Computed defect formation energy and maximum gap near the Fermi level of point defects in crystals that contain silicon

The table lists the defect formation energy and maximum gap near the Fermi level of 11 point defects in crystals that contain silicon, calculated with r2SCAN in GPAW.

| crystal | crystal structure | defect | defect formation energy (eV) | max. gap near the Fermi level (eV) |
|---|---|---|---|---|
| SiGe5N8 | I-4 | Ge vacancy (site 2 of 2), cell of 27 atoms | 8.1 | 1.19 |
| Si | diamond | Li interstitial, cell of 55 atoms | 0.4 | 0.76 |
| Ge2SiN4 | P2_1/m | Si-on-Ge antisite (site 1 of 2), cell of 28 atoms | −2.5 | 3.52 |
| Si5SnC6 | C2 | Si-on-C antisite (site 3 of 3), cell of 36 atoms | 3.5 | 1.18 |
| TiSiC2 | P3m1 | C-on-Si antisite (site 1 of 2), cell of 32 atoms | 5.0 | 1.17 |
| Si5Ge7Sn2 | Imm2 | Ge-on-Sn antisite, cell of 28 atoms | −0.2 | 0.38 |
| SiC | R3m | Si vacancy (site 2 of 5), cell of 69 atoms | 8.0 | 0.79 |
| Zr3Si3N8 | R3 | N vacancy (next to 3 Si), cell of 27 atoms | 4.9 | 1.24 |
| SiB3 | Imma | B interstitial, cell of 33 atoms | 3.7 | 0.85 |
| HfSi2Ge2SnN8 | P1 | Ge vacancy (site 1 of 2), cell of 27 atoms | 6.4 | 0.94 |
| SiGeO4 | C222_1 | Si vacancy, cell of 23 atoms | 15.3 | 2.30 |

The maximum gap near the Fermi level is largest for the Si-on-Ge antisite in Ge2SiN4, with 3.52 eV, and smallest for the Ge-on-Sn antisite in Si5Ge7Sn2, with 0.38 eV. No consistent trend connects the defect formation energy with the maximum gap near the Fermi level in this table.

Each defect is neutral, and its energy is calculated for atoms exchanged with the pure elements.